### Results of a calculation of band gaps for crystals of four elements

The following table gives calculated values of band gaps for 17 crystals of four elements. The calculations were carried out in VASP 6.6.1 at the N12 level. The structures used here were not relaxed in the present calculations but had previously been relaxed with r2SCAN. No calculation was needed for the mean atomic mass, which is obtained directly from the chemical formula.

| crystal | band gap (eV) | mean atomic mass (u) |
|---|---|---|
| GaPSe2S2 (C2) | 1.94 | 54 |
| MgGa2SiN4 (I-42m) | 2.96 | 31 |
| FeCoRuGe (P3m1) | 0.00 | 72 |
| FeCoRuGe (F-43m) | 0.00 | 72 |
| LaY2Cu3O6 (C2/m) | 2.88 | 50 |
| AlPSe2S2 (C2) | 1.83 | 47 |
| SrCaCu2P2 (P-3m1) | 0.00 | 53 |
| MgZn3W4N8 (C2/m) | 0.41 | 67 |
| MgAl2AgAu2 (P-3m1) | 0.00 | 97 |
| La2YCu3O6 (C2/m) | 2.86 | 54 |
| Lu2ScAlO6 (C2/m) | 3.96 | 52 |
| WMoSi2Ge2 (Amm2) | 0.00 | 80 |
| MnCrCo2Ge2 (P-3m1) | 0.00 | 62 |
| Mg3ZnW4N8 (C2/m) | 0.72 | 62 |
| Cu4SiSnTe6 (Cm) | 0.00 | 97 |
| ScPSe2S2 (C2) | 1.00 | 50 |
| MgZnW2N4 (Imm2) | 0.54 | 64 |

The band gap and the mean atomic mass broadly move in opposite directions, so that crystals whose band gap is larger usually have a lower mean atomic mass. Not all crystals follow the trend, as MgZnW2N4 and SrCaCu2P2 show. The band gap is larger for MgZnW2N4 (0.54 eV versus 0.00 eV), but the mean atomic mass of MgZnW2N4, 64 u, is higher than that of SrCaCu2P2, 53 u. The same kind of deviation also occurs for La2YCu3O6 relative to ScPSe2S2, where a larger band gap (2.86 eV versus 1.00 eV) is accompanied by a mean atomic mass that is higher (54 u versus 50 u). The 3 crystals that contain oxygen have a mean band gap of 3.23 eV, while the remaining crystals average 0.67 eV.

Whether every one of these crystals can be made is not something these calculations reveal, and some of them exist only on paper.